Calculations with PET-MAD-S 1.6 in UPET 0.3.1 gave the maximum zone-centre phonon frequency without LO shift, density and volume per atom shown here. The set covers 9 crystals of space group Cmmm that contain silicon.

```
crystal,"max. phonon at Γ, no LO shift (cm⁻¹)",density (g/cm³),volume per atom (Å³)
WSiO4,904.1,8.212,9.30
SnSiO4,851.5,5.907,9.88
ZrNbSi2N4,629.1,5.727,10.74
W3MoSi8,443.2,9.065,13.31
TaSi,397.1,11.043,15.72
TiTaSi2,389.3,7.808,15.15
TaWSi4,389.1,9.571,13.80
TiSi,364.1,4.344,14.52
La3Si7,361.8,4.622,22.04
```

Top of the range in maximum zone-centre phonon frequency without LO shift: WSiO4, 904.1 cm⁻¹. Bottom: La3Si7, 361.8 cm⁻¹. In most cases, where the volume per atom is larger, the maximum zone-centre phonon frequency without LO shift is lower. TaSi goes against this. Its volume per atom is larger than that of TaWSi4 (15.72 Å³ against 13.80 Å³). Yet its maximum zone-centre phonon frequency without LO shift is higher (397.1 cm⁻¹ against 389.1 cm⁻¹). The 3 crystals that contain tantalum have a mean maximum zone-centre phonon frequency without LO shift of 391.8 cm⁻¹. The rest average 592.3 cm⁻¹.